The numbers below are calculated, not measured: lattice parameter c, volume per atom and effective electron mass for 8 crystals of space group I4/mcm, obtained with WC in SIESTA.

```
crystal  c (Å)  volume per atom (Å³)  electron mass (mₑ)
CsInS2   6.923                29.361               0.296
RbInS2   6.792                26.869               0.278
InTlS2   6.673                25.095               0.389
KInS2    6.710                24.942               0.286
LaLuO3   8.417                14.400               0.909
LuYO3    8.217                13.637               1.073
LuScO3   8.026                13.033               1.368
ScAlO3   7.190                 9.385               1.170
```

Looking down the columns, crystals with a larger volume per atom usually show a smaller effective electron mass. For CsInS2 and RbInS2, the volume per atom is 29.361 Å³ and 26.869 Å³, and the effective electron mass is 0.296 mₑ and 0.278 mₑ. Here the crystal with the larger volume per atom has the larger effective electron mass, against the tendency. The effective electron mass ranges from 0.278 mₑ for RbInS2 up to 1.368 mₑ for LuScO3.